**Computed change in volume per atom and distance to the site's neighbours for boron-doped crystals that contain carbon**

Each row of the table is one of 17 boron-doped crystals that contain carbon, and the columns give the change in volume per atom and distance to the site's neighbours. These values were obtained by calculation with PBE in VASP.

| crystal | crystal structure | defect | change in volume (%) | mean distance to neighbours (Å) |
|---|---|---|---|---|
| TaC | I4/mmm | B-doped, −2% biaxial strain in the (001) plane, cell of 32 atoms | 0.346 | 2.222 |
| TiC | rock salt | B-doped, cell of 54 atoms | 0.420 | 2.214 |
| LiC | Immm | B-doped, −1.5% biaxial strain in the (100) plane, cell of 32 atoms | 0.448 | 1.370 |
| Hf4C3N | Pm-3m | B-doped, cell of 32 atoms | 0.656 | 2.339 |
| SiC4 | R3m | B-doped, cell of 40 atoms | 0.616 | 1.845 |
| Si2GeC | R3m | B-doped, cell of 28 atoms | 1.141 | 2.083 |
| ZrNb3Si2C6 | P3m1 | B-doped, cell of 36 atoms | 1.124 | 2.054 |
| TiMoC | P3m1 | B-doped, cell of 27 atoms | 0.499 | 2.166 |
| Si4PbC5 | R3m | B-doped, cell of 30 atoms | 0.609 | 1.939 |
| Si6GeC5 | Cm | B-doped, cell of 24 atoms | 1.626 | 1.982 |
| Si4GeSnC4 | Cm | B-doped, cell of 30 atoms | 1.412 | 2.010 |
| HfC | rock salt | B-doped, cell of 32 atoms | 0.641 | 2.362 |
| Ta4NbC5 | C2/m | B-doped, cell of 30 atoms | 0.530 | 2.265 |
| Si7C | P-43m | B-doped, cell of 32 atoms | 0.973 | 2.099 |
| HfNbC2 | R-3m | B-doped, cell of 28 atoms | 0.674 | 2.310 |
| SiC | Imm2 | B-doped, +2.25% biaxial strain in the (110) plane, cell of 32 atoms | 0.493 | 1.968 |
| Rb2PtC2 | P-3m1 | B-doped, cell of 30 atoms | 1.420 | 1.412 |

For distance to the site's neighbours, the table runs from 1.370 Å for B-doped LiC up to 2.362 Å for B-doped HfC. If you look for a link between distance to the site's neighbours and change in volume per atom here, you will not find a clear one. For B-doped Si6GeC5, the distance to the site's neighbours is 1.982 Å and the change in volume per atom is 1.626 %. For B-doped SiC, the distance to the site's neighbours is 1.968 Å, close to that of B-doped Si6GeC5, but the change in volume per atom is 0.493 %.